# Films with (001) faces compared by electron affinity and band gap

The table lists electron affinity and band gap for 11 films with (001) faces, calculated with r2SCAN in VASP. Geometries come from an earlier relaxation with PBEsol.

| crystal | crystal structure | film | electron affinity (eV) | band gap (eV) |
|---|---|---|---|---|
| RuSe2(001) | Pa-3 | 8.9 Å | 4.3 | 0.77 |
| SiGe2Br(001) | – | 10 Å, H-capped, Br at the surface | 4.6 | 1.00 |
| Si3Ge2(001) | C2/m | 10.6 Å, H-capped | 3.6 | 1.48 |
| Na4SnS4(001) | P-42_1c | 3.5 Å | 3.2 | 2.70 |
| CsAgCl2(001) | – | 11 Å, Ag at the surface | 2.3 | 3.34 |
| ZrTiO4(001) | C2/m | 14.5 Å | 3.8 | 3.35 |
| SiO2(001) | P4_32_12 | 8.8 Å | 4.3 | 4.16 |
| HfO2(001) | I4_1/amd | 7.8 Å | 1.9 | 4.28 |
| CsI(001) | rock salt | 7.6 Å | 1.0 | 4.70 |
| CsBr(001) | rock salt | 10.8 Å | 0.9 | 4.99 |
| NaBr(001) | rock salt | 11.8 Å | 1.6 | 5.12 |

Crystals with a larger band gap tend to have a smaller electron affinity. Not every pair fits. Although the band gap of SiO2(001) is larger than that of Na4SnS4(001) (4.16 eV, 2.70 eV), its electron affinity, 4.3 eV, is larger than the 3.2 eV of Na4SnS4(001).